The following table gathers calculated values of the maximum zone-centre phonon frequency without LO shift and lattice parameter c for 7 crystals of the CdI2 type. All of them come from HSE06 calculations carried out in the unnamed code.

| crystal | max. phonon at Γ, no LO shift (cm⁻¹) | c (Å) |
|---|---|---|
| BaSi2 | 411.4 | 5.3753 |
| Cu2Ir | 237.3 | 6.3889 |
| Cu2Ru | 223.1 | 6.4856 |
| Cu2Rh | 234.9 | 6.3363 |
| Zr2N | 511.6 | 5.2189 |
| Hf2N | 510.0 | 5.1758 |
| Mo2C | 630.6 | 4.5957 |

There is a general tendency for the lattice parameter c to be smaller where the maximum zone-centre phonon frequency without LO shift is higher. Compare Cu2Ir with Cu2Rh. Although Cu2Ir has the higher maximum zone-centre phonon frequency without LO shift (237.3 cm⁻¹ versus 234.9 cm⁻¹), its lattice parameter c of 6.3889 Å is larger than that of Cu2Rh, which is 6.3363 Å. A useful split is between the 3 crystals that contain copper and the others. The mean maximum zone-centre phonon frequency without LO shift is 231.8 cm⁻¹ for the former and 515.9 cm⁻¹ for the latter. The maximum zone-centre phonon frequency without LO shift spans a range from 223.1 cm⁻¹ for Cu2Ru to 630.6 cm⁻¹ for Mo2C.